### Results for crystals that contain gallium: volume per atom and formation energy

For 12 crystals that contain gallium I computed the volume per atom and formation energy with PBEsol in VASP. The table gives the results.

\begin{tabular}{lrrr}
\hline
crystal & structure & volume per atom (Å³) & formation energy (eV/atom) \\
\hline
YGa3O6 & R3 & 10.7 & -2.337 \\
Mg2Zn4Ga3InO12 & Pm & 11.6 & -1.814 \\
ScAlGaN3 & Cc & 11.9 & -1.274 \\
GaN & wurtzite & 11.4 & -0.627 \\
Al5GaP6 & P3m1 & 20.4 & -0.545 \\
GdGa8Ru4 & I4/mmm & 15.5 & -0.370 \\
AlGa4BP6 & Cm & 18.6 & -0.325 \\
Ga2InSbAsP & Pmn2\_1 & 25.3 & -0.187 \\
Ga3InSb3As & P3m1 & 28.5 & -0.096 \\
GaIn5N6 & P-4m2 & 14.8 & -0.094 \\
GaCuAg & P3m1 & 14.7 & 0.018 \\
GaIn4Sb3N2 & Imm2 & 24.0 & 0.076 \\
\hline
\end{tabular}

In general, where the formation energy is higher, the volume per atom tends to be larger too. Compared with Al5GaP6, GaCuAg has a higher formation energy (0.018 eV/atom against -0.545 eV/atom) and still a volume per atom that is smaller (14.7 Å³ against 20.4 Å³). Split by whether they contain antimony, the crystals give mean formation energies of -0.069 eV/atom (the 3 that do) and -0.819 eV/atom (the rest). The highest formation energy I found is that of GaIn4Sb3N2 (0.076 eV/atom). The lowest formation energy is that of YGa3O6 (-2.337 eV/atom).